### Computed lattice parameter a and density for crystals of space group P4mm that contain phosphorus

Listed here are lattice parameter a and density for 7 crystals of space group P4mm that contain phosphorus. The values were obtained from calculations with SevenNet-l3i5 in SevenNet 0.13.0. The mean atomic mass is not a calculated result. It follows directly from the chemical formula.

```
crystal    a (Å)  density (g/cm³)  mean atomic mass (u)
SrPd2AsP    4.26              7.0                    81
CaPd2AsP    4.17              6.5                    72
Zn2Ni2AsP   3.50              7.2                    59
BaPd2AsP    4.33              6.8                    91
BaCa2AsP    5.08              2.9                    65
EuPd2AsP    4.19              8.4                    94
TaNb2PO10   5.07              3.9                    40
```

Of the listed crystals, BaCa2AsP has the largest lattice parameter a, at 5.08 Å, and Zn2Ni2AsP the smallest, at 3.50 Å. Where the lattice parameter a is larger, the density is usually lower. One exception is given by SrPd2AsP and CaPd2AsP, with values of lattice parameter a of 4.26 Å and 4.17 Å and values of density of 7.0 g/cm³ and 6.5 g/cm³. Here the crystal with the larger lattice parameter a, SrPd2AsP, has the higher density.

The synthesis of all of these crystals is not shown to be possible by such calculations. Some exist only on paper.